## Table of Poisson's ratio, density, mean nearest-neighbour distance and transverse speed of sound for crystals that contain bismuth

We calculated the Poisson's ratio, density, mean nearest-neighbour distance and transverse speed of sound of 11 crystals that contain bismuth with MACE-MPA-0. The calculations were run in MACE 0.3.16, and the results are collected in the table below.

```
crystal     structure  Poisson's ratio  density (g/cm³)  mean nearest-neighbour distance (Å)  transverse speed of sound (km/s)
Bi2SbTe2S       P-3m1            0.393            7.601                               3.0616                             1.239
GaNi3Bi         P-6m2            0.373            9.574                               2.4364                             1.800
YBiO4        I4_1/amd            0.362            6.173                               2.0878                             2.191
NiBi2            P31m            0.356           10.630                               2.6752                             1.145
GaInBi2O6          R3            0.355            8.139                               2.1243                             2.267
AlGa3Bi3As       Pmm2            0.330            6.411                               2.6759                             1.624
AlGaBiSb          R3m            0.308            5.631                               2.7128                             1.972
Gd4BiSbO4        Pmmn            0.308            8.205                               2.5180                             1.994
CaBiAsO6         P312            0.299            5.690                               1.9682                             2.887
K2AgBi           Cmcm            0.291            4.475                               3.2386                             1.423
Li6BiSb          Pmmn            0.173            4.225                               2.8510                             2.447
```

- Among these crystals the Poisson's ratio is highest for Bi2SbTe2S and lowest for Li6BiSb, with values of 0.393 and 0.173.
- The density and the Poisson's ratio tend to go together here. Where the density is higher, the Poisson's ratio is mostly higher as well.
- One exception is Gd4BiSbO4. Its density is higher than that of YBiO4 (8.205 g/cm³ against 6.173 g/cm³), yet its Poisson's ratio is lower (0.308 against 0.362).